Table of distance to the site's neighbours, maximum gap near the Fermi level and change in volume per atom for carbon-doped crystals

We calculated the distance to the site's neighbours, maximum gap near the Fermi level and change in volume per atom of 10 carbon-doped crystals with r2SCAN in the unnamed plane-wave code. The results are collected in the table below.

```
crystal    crystal structure                                                            defect  mean distance to neighbours (Å)  max. gap near the Fermi level (eV)  change in volume (%)
GeTe                     R3m                                         C-doped, cell of 54 atoms                             2.30                                0.47                -1.120
Cu2ZnSnS4                I-4                                         C-doped, cell of 32 atoms                             1.98                                0.35                -2.570
SnS                     Pnma                                         C-doped, cell of 32 atoms                             2.19                                0.92                -3.018
Li4HN                 I4_1/a                                         C-doped, cell of 60 atoms                             2.14                                1.00                 1.366
Si2Ge3Sn               I-4m2  C-doped, +1% biaxial strain in the (001) plane, cell of 30 atoms                             2.14                                0.31                -2.529
YAl2N3                P2_1/m                                         C-doped, cell of 24 atoms                             2.27                                1.57                 1.153
MgZnSi2N4                 Pc                                         C-doped, cell of 32 atoms                             1.82                                2.59                 1.117
Sc2GaInN4               P3m1                                         C-doped, cell of 32 atoms                             2.18                                1.31                 0.744
BAs              zinc blende                                         C-doped, cell of 54 atoms                             2.07                                0.77                -0.344
CuInS2                 I-42d                                         C-doped, cell of 32 atoms                             2.04                                0.33                -2.461
```

C-doped Li4HN has the largest change in volume per atom, 1.366 %. C-doped SnS has the smallest, -3.018 %. Crystals with a larger maximum gap near the Fermi level mostly have a larger change in volume per atom as well. This is a tendency, not a strict rule. The tendency does not hold for C-doped SnS and C-doped CuInS2. For C-doped SnS, the maximum gap near the Fermi level is 0.92 eV and the change in volume per atom is -3.018 %. For C-doped CuInS2, they are 0.33 eV and -2.461 %. So C-doped SnS has the larger maximum gap near the Fermi level but the smaller change in volume per atom.